Calculations with PET-OMat-S, run in UPET 0.3.1, supplied the Poisson's ratio and longitudinal speed of sound of the 14 crystals that contain tantalum collected in the table below.

```
crystal            structure  Poisson's ratio  longitudinal speed of sound (km/s)
TiTaV2C4                C2/m             0.24                                8.03
Zr2Ta2VN5              P-6m2             0.24                                7.15
TiTaN2                 P-6m2             0.29                                6.89
Ta5NbN6                   Cm             0.26                                6.51
HfTa2C3               I4/mmm             0.23                                6.24
TaNbC2                  Pmm2             0.33                                6.20
TaNb3As2P2              Pmm2             0.27                                6.08
Hf2TaNbCN3              P4mm             0.27                                6.07
BaTaO3      cubic perovskite             0.29                                5.74
TaMoN2                  P3m1             0.41                                5.49
Ta2AsP                    Pc             0.27                                5.34
TaW12Mo                  P-1             0.30                                5.03
TaMo                    Cmmm             0.37                                4.74
Hf2TaWN2                P4mm             0.32                                4.56
```

At one end of the range stands TaMoN2, whose Poisson's ratio of 0.41 is the highest here. At the other end is HfTa2C3, with 0.23. There is a general trend linking the two properties. Crystals whose longitudinal speed of sound is higher mostly have a Poisson's ratio that is lower. The trend does not always hold. TaNbC2 has a higher longitudinal speed of sound than Ta2AsP (6.20 km/s against 5.34 km/s), yet its Poisson's ratio is higher: 0.33 compared with 0.27. A mean Poisson's ratio of 0.36 for the 3 crystals that contain molybdenum stands against 0.27 for all the others. Calculations of this kind cannot tell whether all of these crystals can actually be made, and some of them exist only on paper.